Below are 9 crystals that contain chlorine with their density and volume per atom, as calculated in VASP 6.6.1 with LDA. Keep in mind that the mean atomic mass is worked out from the formula alone.

| crystal | density (g/cm³) | volume per atom (Å³) | mean atomic mass (u) |
|---|---|---|---|
| CuCl (wurtzite) | 4.64 | 17.70 | 49 |
| AgCl (Cmcm) | 6.48 | 18.36 | 72 |
| Li3SeCl (Pm-3m) | 2.20 | 20.41 | 27 |
| BaHCl (P4/nmm) | 4.42 | 21.76 | 58 |
| KNaCl2 (R-3m) | 2.30 | 23.98 | 33 |
| InCl (Cmc2_1) | 4.81 | 25.93 | 75 |
| NaCl (zinc blende) | 1.77 | 27.40 | 29 |
| KCl (NiAs type) | 2.19 | 28.23 | 37 |
| KCl (zinc blende) | 1.58 | 39.14 | 37 |

On the whole, the density and the volume per atom move in opposite directions: a higher density tends to come with a smaller volume per atom. InCl and Li3SeCl go the other way. Although the density of InCl (4.81 g/cm³) is higher than that of Li3SeCl (2.20 g/cm³), the volume per atom of InCl (25.93 Å³) is larger than that of Li3SeCl (20.41 Å³). With a mean atomic mass of 75 u against 27 u for Li3SeCl, the atoms of InCl are heavy enough to make it the denser of the two, despite the larger volume per atom of InCl. Of all crystals in the table, KCl (zinc blende) has the largest volume per atom (39.14 Å³) and CuCl the smallest volume per atom (17.70 Å³).